# Crystals with the rock-salt structure that contain arsenic and their mean nearest-neighbour distance and formation energy

Each row of the table is one of 11 crystals with the rock-salt structure that contain arsenic. The columns give the mean nearest-neighbour distance and formation energy. These are results of PET-OMat-S calculations in UPET.

```
crystal,mean nearest-neighbour distance (Å),formation energy (eV/atom)
BAs,2.30,0.9049
TaAs,2.64,0.0444
GaAs,2.69,-0.0049
NiAs,2.46,-0.0269
InAs,2.87,-0.0349
MnAs,2.58,-0.1050
TiAs,2.60,-0.8190
ZrAs,2.74,-1.0864
ScAs,2.75,-1.3663
ErAs,2.89,-1.5071
YAs,2.92,-1.5586
```

YAs has the largest mean nearest-neighbour distance, with 2.92 Å. BAs has the smallest, with 2.30 Å. Compare the mean nearest-neighbour distance with the formation energy. Where the mean nearest-neighbour distance is larger, the formation energy tends to be lower. Compare GaAs with MnAs. GaAs has a mean nearest-neighbour distance of 2.69 Å, MnAs one of 2.58 Å. Still, GaAs has a higher formation energy, with -0.0049 eV/atom against -0.1050 eV/atom. InAs and ErAs have nearly the same mean nearest-neighbour distance: 2.87 Å and 2.89 Å. Their formation energies differ clearly: -0.0349 eV/atom and -1.5071 eV/atom.